### Chlorine-doped crystals: distance to the site's neighbours and change in volume per atom

The table below lists distance to the site's neighbours and change in volume per atom for 12 chlorine-doped crystals, calculated with r2SCAN in the unnamed code.

| crystal | crystal structure | defect | mean distance to neighbours (Å) | change in volume (%) |
|---|---|---|---|---|
| CuPN2 | I-42d | Cl-doped, cell of 32 atoms | 2.170 | 5.89 |
| MgZn4CdO6 | Cm | Cl-doped, cell of 24 atoms | 2.432 | 5.88 |
| KHF2 | I4/mcm | Cl-doped, cell of 32 atoms | 1.665 | 5.37 |
| LiF | rock salt | Cl-doped, cell of 54 atoms | 2.218 | 4.50 |
| Zr2W2C3 | R3m | Cl-doped, cell of 28 atoms | 2.547 | 3.85 |
| LaCuO3 | R-3c | Cl-doped, cell of 40 atoms | 2.168 | 3.56 |
| TiWC2 | R-3m | Cl-doped, cell of 52 atoms | 2.481 | 2.70 |
| BaBe3O4 | P-62c | Cl-doped, cell of 64 atoms | 2.071 | 2.64 |
| Ag4TeSe5 | I4/m | Cl-doped, cell of 30 atoms | 2.865 | 0.78 |
| AgBr | wurtzite | Cl-doped, cell of 48 atoms | 2.602 | -0.55 |
| Hf5Te4 | I4/m | Cl-doped, cell of 27 atoms | 2.806 | -1.46 |
| CdAs2 | I4_122 | Cl-doped, cell of 24 atoms | 3.054 | -1.61 |

- Cl-doped CuPN2 has the largest change in volume per atom, 5.89 %, and Cl-doped CdAs2 the smallest, -1.61 %.
- In most pairs of crystals, the one with the larger distance to the site's neighbours has the smaller change in volume per atom.
- Compare Cl-doped MgZn4CdO6 and Cl-doped BaBe3O4: Cl-doped MgZn4CdO6 has the larger distance to the site's neighbours (2.432 Å, 2.071 Å), yet its change in volume per atom of 5.88 % is larger than that of Cl-doped BaBe3O4, 2.64 %.
- Cl-doped CuPN2 and Cl-doped KHF2 also break the tendency. Cl-doped CuPN2 has the larger distance to the site's neighbours of the two, 2.170 Å against 1.665 Å, but its change in volume per atom of 5.89 % is larger than the 5.37 % of Cl-doped KHF2.